# A look at elastic constant C11 and bulk modulus in crystals that contain cadmium

Here are 12 crystals that contain cadmium, with their elastic constant C11 and bulk modulus as calculated with MACE-MPA-0 using MACE.

| crystal | structure | C11 (GPa) | bulk modulus (GPa) |
|---|---|---|---|
| MgCd3Se4 | P3m1 | 60.3 | 40.53 |
| CdGeP2 | I-42d | 99.5 | 66.47 |
| GaIn3Cd2O8 | R-3m | 210.0 | 131.25 |
| BaCdSn2O6 | R3 | 196.5 | 96.14 |
| Y4CdAgHg2 | R-3m | 102.2 | 60.99 |
| MgAlGa3CdS8 | R3m | 132.4 | 79.24 |
| Mg5Cd2O7 | R-3m | 255.4 | 142.61 |
| Mg10CdPb | P-62m | 55.2 | 36.77 |
| TiCdSO2 | P4/mmm | 351.4 | 116.67 |
| MgCdCoO3 | P3m1 | 144.8 | 105.67 |
| La2MnCdO6 | R-3 | 208.9 | 128.75 |
| In2CdO4 | spinel | 162.1 | 125.38 |

Looking at elastic constant C11 alone, TiCdSO2 leads with 351.4 GPa, and Mg10CdPb trails with 55.2 GPa. Where the elastic constant C11 is higher, the bulk modulus is mostly higher too.

The tendency has exceptions, among them TiCdSO2 and GaIn3Cd2O8. Although the elastic constant C11 of TiCdSO2 is higher, at 351.4 GPa against 210.0 GPa, its bulk modulus is lower: 116.67 GPa against 131.25 GPa. On average, the elastic constant C11 comes to 218.4 GPa for the 7 crystals that contain oxygen, and to 89.9 GPa for the rest.

A word of caution: calculations like these do not show that each crystal can be made, and some have never existed outside of paper.